Point defects in crystals that contain sulfur: change in volume per atom, substitution energy and maximum gap near the Fermi level

Here we look at 7 point defects in crystals that contain sulfur. Their change in volume per atom, substitution energy and maximum gap near the Fermi level were calculated with r2SCAN, using the unnamed plane-wave code, and are given in the table.

| crystal | crystal structure | defect | change in volume (%) | substitution energy (eV) | max. gap near the Fermi level (eV) |
|---|---|---|---|---|---|
| AlCuS2 | I-42d | Pb-doped, cell of 32 atoms | 3.5 | 3.26 | 1.7 |
| SnS | Pnma | As-doped, cell of 32 atoms | −0.8 | 1.69 | 0.8 |
| InAgS2 | I-42d | Zn-doped, cell of 32 atoms | −2.0 | 0.78 | 0.9 |
| BaSn3S4 | Pm | In-doped, cell of 32 atoms | −0.4 | 0.30 | 0.8 |
| KInP2S7 | C2 | Si-doped, cell of 33 atoms | 0.5 | −0.08 | 2.4 |
| CdS | wurtzite | Ca-doped, cell of 36 atoms | 1.1 | −2.59 | 1.8 |
| Cu2ZnSnS4 | I-4 | Y-doped, cell of 32 atoms | 1.1 | −3.25 | 0.6 |

For these crystals, the change in volume per atom does not follow the maximum gap near the Fermi level in any obvious way. The change in volume per atom ranges from −2.0 % for Zn-doped InAgS2 up to 3.5 % for Pb-doped AlCuS2.